**Germanium-doped crystals that contain carbon: substitution energy and gap between filled and empty levels**

For each of 6 germanium-doped crystals that contain carbon, the table gives substitution energy and gap between filled and empty levels. Values are results of PBEsol calculations carried out with GPAW.

```
crystal  crystal structure                      defect  substitution energy (eV)  gap between filled and empty levels (eV)
Si3SnC4               P3m1  Ge-doped, cell of 32 atoms                      1.12                                     1.024
Si4SnC5               P3m1  Ge-doped, cell of 40 atoms                      1.16                                     0.953
Y3TlC                Pm-3m  Ge-doped, cell of 40 atoms                     -0.40                                     0.000
CaC2                  C2/m  Ge-doped, cell of 72 atoms                      2.12                                     0.853
SiSnC2                P3m1  Ge-doped, cell of 36 atoms                      0.86                                     0.719
LiBC              P6_3/mmc  Ge-doped, cell of 54 atoms                      4.03                                     0.000
```

No clear dependence of the substitution energy on the gap between filled and empty levels can be read from the table. At the upper end of the substitution energy range is Ge-doped LiBC with 4.03 eV. At the lower end is Ge-doped Y3TlC with -0.40 eV. The defects carry no charge, and the atoms added or removed are exchanged with the pure elements.